Calculated volume per atom and density of elemental crystals

Calculated values of the volume per atom and density are presented for 6 elemental crystals. The calculations were carried out with GPAW 26.7.0 at the MS2 level.

| crystal | volume per atom (Å³) | density (g/cm³) |
|---|---|---|
| Os (hcp) | 13.7 | 23.02 |
| Ru (hcp) | 13.3 | 12.59 |
| Sn (I4_1/amd) | 26.5 | 7.45 |
| As (R-3m) | 21.0 | 5.92 |
| I (Fmmm) | 40.4 | 5.22 |
| C (P6_3/mmc) | 5.6 | 3.57 |

Across the table, the volume per atom spans from 5.6 Å³ in C up to 40.4 Å³ in I. The data provide no clear evidence of a correlation between the density and the volume per atom. The density of a crystal is the mean atomic mass divided by the volume per atom, and the ratio in u per Å³ is multiplied by 1.6605 to yield g/cm³.